# Calculated refractive index and minimum direct gap for crystals that contain scandium

The following table gives calculated refractive index and minimum direct gap for 7 crystals that contain scandium. The calculations used PBEsol and were carried out with VASP.

\begin{tabular}{lrrr}
\hline
crystal & structure & long-wavelength refractive index & minimum direct gap (eV) \\
\hline
Sc2InBN4 & R-3m & 3.20 & 1.9 \\
Sr2ScVO6 & I4/m & 2.56 & 1.4 \\
ScAlCu2O4 & C2/m & 2.44 & 2.1 \\
LaScAl2O6 & Imm2 & 2.15 & 3.7 \\
MgSc2O4 & spinel & 2.01 & 3.8 \\
LaScO3 & P-6m2 & 2.00 & 1.9 \\
CsScF4 & I-4m2 & 1.48 & 6.6 \\
\hline
\end{tabular}

Crystals with a higher refractive index tend to have a smaller minimum direct gap, although the relation is not strict. LaScAl2O6 and LaScO3 run against the tendency: with a refractive index of 2.15 against 2.00, LaScAl2O6 has the higher refractive index, whereas its minimum direct gap, 3.7 eV against 1.9 eV, is larger. Values of the minimum direct gap lie between 1.4 eV, for Sr2ScVO6, and 6.6 eV, for CsScF4.